This table gives calculated formation energy and band gap for 10 crystals of 5 elements. The calculations used PBE and were run in Quantum ESPRESSO. As a quantity determined by the formula, the mean atomic mass is not among the calculated results.

| crystal | formation energy (eV/atom) | mean atomic mass (u) | band gap (eV) |
|---|---|---|---|
| Li2TaNbGe2O10 (P2_1/m) | −2.2680 | 37.1 | 3.594 |
| NaLiNbSbO6 (R3) | −2.0232 | 34.1 | 2.635 |
| Ba3ZrTiSnO9 (Amm2) | −2.8213 | 54.3 | 2.603 |
| KNaTaNbO6 (R3) | −2.5674 | 43.2 | 2.299 |
| KMg3ZnAsO3 (Amm2) | −1.5081 | 33.4 | 0.862 |
| Al2GaIn3Cu6O12 (P-31m) | −1.3795 | 43.4 | 0.574 |
| Al2Ga3Sb3AsP (Cm) | −0.2513 | 73.4 | 0.209 |
| Ta2SiGe2PbC2 (P2) | 0.4273 | 95.8 | 0.000 |
| ZnCd2HgTe2Se2 (Pm) | −0.4430 | 113.0 | 0.000 |
| In5BSbAs4P (Pm) | 0.0089 | 86.4 | 0.000 |

The highest formation energy belongs to Ta2SiGe2PbC2 (0.4273 eV/atom), the lowest to Ba3ZrTiSnO9 (−2.8213 eV/atom). A larger band gap tends to go with a lower formation energy, although the relation is not strict. Against this tendency, the formation energy of Li2TaNbGe2O10 is higher than that of Ba3ZrTiSnO9, −2.2680 eV/atom as opposed to −2.8213 eV/atom, even though Li2TaNbGe2O10 has the larger band gap of the two (3.594 eV as opposed to 2.603 eV).